# Exercise on films that contain zinc: surface energy and mean nearest-neighbour distance

The table below lists the surface energy and mean nearest-neighbour distance of 9 films that contain zinc, all calculated with MACE-MPA-0 in MACE.

```json
[
  {"crystal": "MgZn3Cd2O6(100)", "crystal structure": "C2", "film": "15.2 Å", "surface energy (J/m²)": 0.794, "mean nearest-neighbour distance (Å)": 2.0096},
  {"crystal": "Li2ZnCdP2(11-20)", "crystal structure": "R3m", "film": "6.3 Å", "surface energy (J/m²)": 0.550, "mean nearest-neighbour distance (Å)": 2.4872},
  {"crystal": "ZnAu(110)", "crystal structure": "CsCl type", "film": "9.0 Å", "surface energy (J/m²)": 0.628, "mean nearest-neighbour distance (Å)": 2.7475},
  {"crystal": "ZnSiN2(010)", "crystal structure": "Pna2_1", "film": "6.2 Å", "surface energy (J/m²)": 1.999, "mean nearest-neighbour distance (Å)": 1.7680},
  {"crystal": "ZnCdSe2(11-20)", "crystal structure": "R3m", "film": "4.2 Å", "surface energy (J/m²)": 0.203, "mean nearest-neighbour distance (Å)": 2.4629},
  {"crystal": "ScZnGaO4(11-20)", "crystal structure": "R3m", "film": "6.5 Å", "surface energy (J/m²)": 0.975, "mean nearest-neighbour distance (Å)": 1.9405},
  {"crystal": "Zn5TeSe4(100)", "crystal structure": "I-4m2", "film": "6.2 Å", "surface energy (J/m²)": 0.296, "mean nearest-neighbour distance (Å)": 2.4615},
  {"crystal": "Zn2AgBO4(100)", "crystal structure": "I-42m", "film": "9.5 Å", "surface energy (J/m²)": 1.145, "mean nearest-neighbour distance (Å)": 1.7109},
  {"crystal": "ZnHgTeS(11-20)", "crystal structure": "R3m", "film": "4.3 Å", "surface energy (J/m²)": 0.124, "mean nearest-neighbour distance (Å)": 2.4345}
]
```

In most cases, the crystal with the higher surface energy has the smaller mean nearest-neighbour distance. Compare ZnAu(110) with ZnHgTeS(11-20). Although ZnAu(110) has the higher surface energy of the two (0.628 J/m² against 0.124 J/m²), its mean nearest-neighbour distance of 2.7475 Å is larger than the 2.4345 Å of ZnHgTeS(11-20).